Calculated mean nearest-neighbour distance, formation energy and density for crystals of four elements

For 10 crystals of four elements, mean nearest-neighbour distance, formation energy and density were computed at the PBE level with VASP 6.6.1, as listed below.

```
crystal      structure  mean nearest-neighbour distance (Å)  formation energy (eV/atom)  density (g/cm³)
Ag3Bi2SbSe6      P-3m1                                 2.90                     -0.2394            7.446
LaSc3Co4Te4      P-43m                                 2.66                     -0.7162            7.090
Zr5NbC3N3         P3m1                                 2.30                     -1.2970            7.036
LaFeNO          P4/nmm                                 2.15                     -1.4927            6.874
Al2AgSn2Sb       P-6m2                                 2.94                      0.1713            6.244
SrCo2AsP        P4/mmm                                 2.44                     -0.7281            5.907
Zr2HfTiS8        P-4m2                                 2.52                     -1.2127            4.574
ScAl2GaSb4          Cm                                 2.72                     -0.1930            4.279
Y2ScClO4        P4/mmm                                 2.32                     -3.1411            4.138
Mg5PbTe5Se        P3m1                                 2.79                     -0.8081            4.131
```

The mean nearest-neighbour distance and the formation energy tend to increase together across the table. Mg5PbTe5Se and LaSc3Co4Te4 go against this: Mg5PbTe5Se has the larger mean nearest-neighbour distance (2.79 Å against 2.66 Å), yet its formation energy is lower, -0.8081 eV/atom against -0.7162 eV/atom. For the remaining entries the mean formation energy is -1.3423 eV/atom, against -0.0870 eV/atom for the 3 that contain antimony. Similar mean nearest-neighbour distance does not mean similar formation energy: Zr5NbC3N3 and Y2ScClO4 have 2.30 Å and 2.32 Å, yet -1.2970 eV/atom and -3.1411 eV/atom.

Some of these crystals exist only on paper, and calculations of this kind do not show which of them can be made.